Below are the transverse speed of sound and mean nearest-neighbour distance of 10 crystals that contain zinc, all computed with SevenNet-0 using SevenNet 0.13.0.

| crystal | transverse speed of sound (km/s) | mean nearest-neighbour distance (Å) |
|---|---|---|
| ZnCdSi2O6 (C2/c) | 2.937 | 1.74 |
| Ti2ZnCdO6 (R3) | 2.862 | 1.94 |
| MgZn3Cd2O6 (P31m) | 2.430 | 2.02 |
| CsKZnS2O6 (R3m) | 2.193 | 1.87 |
| ZnGeAs2 (P-4m2) | 1.888 | 2.48 |
| Zn2AlCuTe4 (Ama2) | 1.756 | 2.60 |
| Zn2SiSnAs4 (Ama2) | 1.689 | 2.44 |
| ZnGaAgSe3 (Cm) | 1.648 | 2.48 |
| ZnCd2TeSe2 (Imm2) | 1.570 | 2.64 |
| ZnCdSi2Bi4 (I-4) | 0.936 | 2.76 |

ZnCdSi2O6 tops the table in transverse speed of sound with 2.937 km/s, while ZnCdSi2Bi4 is at the bottom with 0.936 km/s. In most cases, a crystal with a higher transverse speed of sound has a smaller mean nearest-neighbour distance.

Compare ZnGeAs2 and Zn2SiSnAs4: the transverse speed of sound of ZnGeAs2 is higher (1.888 km/s against 1.689 km/s), but its mean nearest-neighbour distance is larger (2.48 Å against 2.44 Å). The transverse speed of sound averages 2.606 km/s among the 4 crystals that contain oxygen and 1.581 km/s among the rest.